Table of density of states near the Fermi level, volume per atom and density for crystals of space group R3m

Below are density of states near the Fermi level, volume per atom and density of 13 crystals of space group R3m. We calculated them with VASP at the PBE level. The mean atomic mass is not a calculated result. It follows from the formula.

```
crystal	DOS within 0.2 eV of the Fermi level (states/eV per atom)	volume per atom (Å³)	density (g/cm³)	mean atomic mass (u)
TaNb3P3C	0.546	15.0	7.8	70.58
Cu5TeSe2S2	0.841	20.4	5.4	66.74
In2SbN	0.346	24.8	6.1	91.35
TaGaGeC	0.387	17.3	8.0	83.83
Li2Pd	0.331	15.7	4.2	40.10
Hg3Pt2Sn	0.458	23.0	13.3	185.11
TiAlWC	0.609	13.7	8.2	67.67
ZnSiBi2	0.266	32.0	6.6	127.86
AlGaBiAs	0.094	28.5	5.6	95.15
TiBiO3	0.666	12.9	7.8	60.97
CaSnPN	0.101	18.0	4.7	50.94
TaNb2WP4	0.856	16.5	8.5	84.31
Fe2CoNi	1.151	11.4	8.4	57.33
```

Fe2CoNi has the highest density of states near the Fermi level here (1.151 states/eV per atom). AlGaBiAs has the lowest (0.094 states/eV per atom). Crystals with a higher density of states near the Fermi level mostly have a smaller volume per atom. An example against the trend: Cu5TeSe2S2 has a density of states near the Fermi level of 0.841 states/eV per atom, Li2Pd one of 0.331 states/eV per atom. The volume per atom of Cu5TeSe2S2 is 20.4 Å³, which is larger than 15.7 Å³ for Li2Pd.